## Elastic constant C44 and effective hole mass of crystals that contain lithium

Here we present elastic constant C44 and effective hole mass for 17 crystals that contain lithium, all calculated with LDA in SIESTA 5.4.2.

| crystal | structure | C44 (GPa) | hole mass (mₑ) |
|---|---|---|---|
| Li2TaNbO6 | R-3 | 115.3 | 1.58 |
| LiTaO2 | P6_3/mmc | 74.8 | 0.62 |
| NaLiTaNbO6 | R3 | 74.0 | 2.33 |
| LiYTe2 | R-3m | 21.9 | 0.41 |
| NaLi5As2 | P3m1 | 21.6 | 0.49 |
| LiAl2AgTe4 | I-4 | 21.3 | 0.39 |
| LiAgCl2 | R-3m | 18.9 | 0.88 |
| NaLiCl2 | P4/mmm | 16.7 | 1.10 |
| Na2Li2TeSe | R3m | 15.1 | 0.59 |
| NaLiBr2 | P4/mmm | 13.5 | 0.83 |
| LiGaS2 | P3m1 | 13.2 | 0.82 |
| LiIn3P2Te2 | P-4m2 | 13.2 | 0.22 |
| LiInS2 | P3m1 | 11.3 | 0.74 |
| CsLiSe | P4/nmm | 11.2 | 0.86 |
| Li4I3Cl | P3m1 | 8.0 | 0.80 |
| LiAu3O2 | R-3m | 7.2 | 0.23 |
| Li3TaS4 | P-43m | 3.0 | 1.74 |

Across these crystals, the effective hole mass gives little guide to the elastic constant C44.

These results do not tell us if every crystal listed can be made. Some exist only on paper.